I calculated the volume per atom and density of 6 crystals of space group Cmcm that contain oxygen with mBEEF, using VASP, and the values are collected in the table below.

| crystal | volume per atom (Å³) | density (g/cm³) |
|---|---|---|
| Ba2SrO3 | 19.6 | 5.806 |
| BaSr2O3 | 18.4 | 5.422 |
| MgZr2O5 | 13.4 | 4.433 |
| MgTi2O5 | 11.3 | 3.670 |
| Li4SnO4 | 10.4 | 3.743 |
| Li4GeO4 | 9.4 | 3.219 |

- As far as I can see, volume per atom and density tend to rise together here.
- An exception I noticed is MgTi2O5: its volume per atom of 11.3 Å³ is above the 10.4 Å³ of Li4SnO4, but its density, 3.670 g/cm³, is lower than the 3.743 g/cm³ I get for Li4SnO4.
- To get the density, I divide the mean atomic mass by the volume per atom. Taking mass in u and volume in Å³, the factor 1.6605 converts the result to g/cm³.
- The spread in density is set by Ba2SrO3, at 5.806 g/cm³, and Li4GeO4, at 3.219 g/cm³.